**Calculated minimum direct gap, ionisation energy and electron affinity of films that contain aluminium**

The table below lists the minimum direct gap, ionisation energy and electron affinity of 12 films that contain aluminium. I calculate all values with PBEsol+D3(BJ) in SIESTA. The structures come from an earlier relaxation with PBEsol, not with the method used here.

\begin{tabular}{lrrrrr}
\hline
crystal & crystal structure & film & minimum direct gap (eV) & ionisation energy (eV) & electron affinity (eV) \\
\hline
Na3AlGeSe(010) & Ima2 & 20.6 Å & 0.716 & 2.1 & 1.641 \\
NaAlO2(11-20) & R-3m & 4.3 Å & 2.355 & 4.6 & 2.294 \\
Al2O3(100) & C2/m & 11.5 Å & 4.384 & 7.1 & 2.788 \\
AlN(10-10) & wurtzite & 5.4 Å & 2.749 & 5.8 & 3.115 \\
Al3SbAs2(100) & Imm2 & 4.1 Å & 1.857 & 5.3 & 3.580 \\
AlIn4As5(11-20) & R3m & 8.5 Å & 1.144 & 5.0 & 3.863 \\
Al2B2SbAs3(010) & Cm & 3.7 Å & 1.591 & 5.2 & 3.885 \\
AlGa2Sb3(100) & Imm2 & 8.7 Å & 0.769 & 4.6 & 3.909 \\
Al3GaInAs5(100) & Imm2 & 8.1 Å & 1.354 & 5.0 & 4.100 \\
AlP(11-20) & wurtzite & 5.8 Å & 1.447 & 5.6 & 4.391 \\
Al2GaIn2As5(11-20) & R3m & 6.2 Å & 0.513 & 5.1 & 4.717 \\
AlGaO3(11-20) & R3c & 4.9 Å & 2.025 & 6.8 & 4.788 \\
\hline
\end{tabular}

As a rule, though not a strict one, a crystal with a larger minimum direct gap also has a higher ionisation energy. Against this tendency, NaAlO2(11-20) has a larger minimum direct gap than AlP(11-20) (2.355 eV against 1.447 eV) and yet a lower ionisation energy (4.6 eV against 5.6 eV). The mean ionisation energy is 6.2 eV among the crystals that contain oxygen (there are 3) and 4.9 eV among the others.